# Layer spacing and mean nearest-neighbour distance of sheets that contain tellurium

With VASP 6.6.1, the layer spacing and mean nearest-neighbour distance were computed at the r2SCAN+D3(BJ) level for 9 sheets that contain tellurium, which are collected in the following table.

```
crystal                               form  layer spacing (Å)  mean nearest-neighbour distance (Å)
Cu2TeS                            2 layers              5.764                                2.359
HfPt3Te4Se4                       2 layers              5.924                                2.598
HfTeS                             2 layers              6.686                                2.644
ZnSnTe2      turned 180°, Te over a hollow              8.317                                2.706
GaTe                              3 layers              8.477                                2.546
Sb2TeSeS                          2 layers              9.772                                2.854
Bi3SbTe6                          2 layers             10.491                                3.058
Bi2Te3                            3 layers             10.507                                3.098
Bi2TeSe2           turned 180°, Se over Se             11.009                                2.938
```

The layer spacing and the mean nearest-neighbour distance largely increase together: the larger the mean nearest-neighbour distance, the larger the layer spacing in most cases. Against this tendency, the layer spacing of HfTeS (6.686 Å) is smaller than that of GaTe (8.477 Å), even though the mean nearest-neighbour distance of HfTeS (2.644 Å) is larger than that of GaTe (2.546 Å). Of all entries, Bi2Te3 has the largest mean nearest-neighbour distance, at 3.098 Å, and Cu2TeS the smallest, at 2.359 Å.